**Summary: maximum shift of a host atom and outward shift of the neighbours of germanium vacancies in crystals that contain germanium**

Using UPET 0.3.1 with PET-OMat-S, I calculated the maximum shift of a host atom and outward shift of the neighbours of 17 germanium vacancies in crystals that contain germanium, and these are the values.

| crystal | crystal structure | defect | max. shift of a host atom (Å) | mean outward shift of neighbours (Å) |
|---|---|---|---|---|
| GeSnO4 | I-4m2 | Ge vacancy, cell of 29 atoms | 0.79 | 0.143 |
| K3AuGe4 | Pmmn | Ge vacancy (site 2 of 2), cell of 31 atoms | 0.42 | -0.076 |
| Si7Ge5 | Cm | Ge vacancy (site 5 of 5), cell of 35 atoms | 2.06 | -0.614 |
| SiGe2Sn | P3m1 | Ge vacancy (site 2 of 6), cell of 35 atoms | 0.53 | -0.512 |
| SiGe | wurtzite | Ge vacancy, cell of 47 atoms | 0.42 | -0.366 |
| Si4Ge5Pb | R3m | Ge vacancy (site 4 of 5), cell of 29 atoms | 2.13 | -0.633 |
| WMo3Si4Ge4 | P4mm | Ge vacancy (next to 5 Ge, 4 Mo and 1 W), cell of 23 atoms | 0.17 | -0.042 |
| WSiGe | Fmm2 | Ge vacancy (next to 2 Ge, 3 Si and 5 W), cell of 26 atoms | 0.14 | -0.015 |
| SiGe2Pb | P3m1 | Ge vacancy (next to 1 Pb and 3 Si), cell of 31 atoms | 2.06 | -0.512 |
| Si2GeSnC2 | P3m1 | Ge vacancy (site 1 of 2), cell of 47 atoms | 0.49 | -0.450 |
| Si4Ge5Sn | R3m | Ge vacancy (site 2 of 5), cell of 29 atoms | 2.17 | -0.632 |
| SiGe3 | P3m1 | Ge vacancy (site 8 of 9), cell of 47 atoms | 0.19 | -0.184 |
| Si3GeSnC3 | Cm | Ge vacancy, cell of 31 atoms | 0.33 | -0.198 |
| SiGeO4 | Pmmm | Ge vacancy (site 1 of 2), cell of 35 atoms | 0.11 | 0.052 |
| Cr6CdGe | Pm-3 | Ge vacancy, cell of 31 atoms | 0.10 | -0.101 |
| Si5Ge6Sn | P3m1 | Ge vacancy (site 5 of 6), cell of 47 atoms | 0.48 | -0.406 |
| Ti4Si3Ge | Fmmm | Ge vacancy, cell of 31 atoms | 0.08 | -0.048 |

As a tendency, the crystals whose outward shift of the neighbours is larger have a smaller maximum shift of a host atom. The Ge vacancy in GeSnO4 and the Ge vacancy in SiGe3 go against this. The Ge vacancy in GeSnO4 has the larger outward shift of the neighbours of the two (0.143 Å against -0.184 Å), but its maximum shift of a host atom of 0.79 Å is larger than the 0.19 Å of the Ge vacancy in SiGe3.